## The volume per atom and density of crystals of four elements

Using PBE calculations run in VASP, the volume per atom and density were determined for 12 crystals of four elements. The results are shown below. The column for the mean atomic mass requires no calculation, as its values are determined by the chemical formula alone.

| crystal | volume per atom (Å³) | density (g/cm³) | mean atomic mass (u) |
|---|---|---|---|
| HfBeC2N (Pc) | 9.8 | 7.62 | 45.11 |
| LiTaBe2N3 (P-6m2) | 10.3 | 5.70 | 35.42 |
| Na2MgSb2O6 (R-3) | 14.0 | 4.42 | 37.25 |
| Al3SiNO (P2/m) | 14.6 | 2.63 | 23.17 |
| Li3YPdIr3 (R-3m) | 15.2 | 10.84 | 99.10 |
| Ga6In3BP10 (P1) | 21.3 | 4.23 | 54.17 |
| SrCaSO (P4/mmm) | 21.7 | 3.36 | 43.94 |
| Yb2Be2SiS2 (Immm) | 23.0 | 4.72 | 65.19 |
| ZnCdSe4S2 (Cmmm) | 24.9 | 4.65 | 69.72 |
| BaPtPbSe3 (P4mm) | 28.8 | 7.45 | 129.42 |
| GaBiTe2Se (P-6m2) | 31.1 | 6.55 | 122.57 |
| Mg2ZnSe2S (P6/mmm) | 33.2 | 2.53 | 50.67 |

The two ends of the range in volume per atom are marked by Mg2ZnSe2S, with 33.2 Å³, and by HfBeC2N, with 9.8 Å³. Sorting the crystals by volume per atom reveals a general tendency for the mean atomic mass to be higher where the volume per atom is larger.

The trend does not hold for every pair. For Mg2ZnSe2S the volume per atom is 33.2 Å³, larger than the 15.2 Å³ of Li3YPdIr3, but the mean atomic mass of Mg2ZnSe2S is 50.67 u, which is lower than the 99.10 u found for Li3YPdIr3. Separating the table into the 4 crystals that contain selenium and the rest gives mean values of the volume per atom of 29.5 Å³ and 16.2 Å³ respectively.